**Table of change in volume per atom and distance to the site's neighbours for point defects in crystals that contain mercury**

Using UPET with PET-OMat-S, the change in volume per atom and distance to the site's neighbours were computed for 10 point defects in crystals that contain mercury. The table below summarises the results.

```
crystal,crystal structure,defect,change in volume (%),mean distance to neighbours (Å)
ZnHg4Se5,R3m,25% Au,-3.544,2.604
Cd3HgSe2S2,Pm,"Ga-doped, cell of 32 atoms",-1.000,2.394
ZnCd2HgS4,P3m1,"Ag-doped, cell of 32 atoms",-0.804,2.515
Hg6TeSe2S3,P3m1,16.7% P,-0.434,2.564
MgHgTeSe,P3m1,25% Al,0.019,2.626
Ti4HgPbC2,P-6m2,"Bi-doped, cell of 32 atoms",0.246,3.120
Mg2CdHgTe4,P3m1,"In-doped, cell of 32 atoms",0.531,2.876
Zn2Cd2HgS5,R3m,"Cl-doped, cell of 30 atoms",2.305,2.866
Zn3HgSe2S2,Pmm2,"Te-doped, cell of 32 atoms",2.445,2.629
Ag5HgSn2,Pm,5% Pb,2.974,3.234
```

- The distance to the site's neighbours and the change in volume per atom generally rose together: a larger distance to the site's neighbours mostly went with a larger change in volume per atom.
- Compared with Te-doped Zn3HgSe2S2, Bi-doped Ti4HgPbC2 had a larger distance to the site's neighbours, 3.120 Å against 2.629 Å, and yet a smaller change in volume per atom, 0.246 % against 2.445 %, contrary to the tendency.
- Another such case was found for ZnHg4Se5 with 25% Au and Ag-doped ZnCd2HgS4. Of the two, ZnHg4Se5 with 25% Au had the larger distance to the site's neighbours, at 2.604 Å compared with 2.515 Å for Ag-doped ZnCd2HgS4, but its change in volume per atom was smaller, at -3.544 % against -0.804 %.
- For ZnHg4Se5 with 25% Au and Te-doped Zn3HgSe2S2, the distance to the site's neighbours was close (2.604 Å and 2.629 Å), whereas the change in volume per atom was not: -3.544 % for ZnHg4Se5 with 25% Au and 2.445 % for Te-doped Zn3HgSe2S2.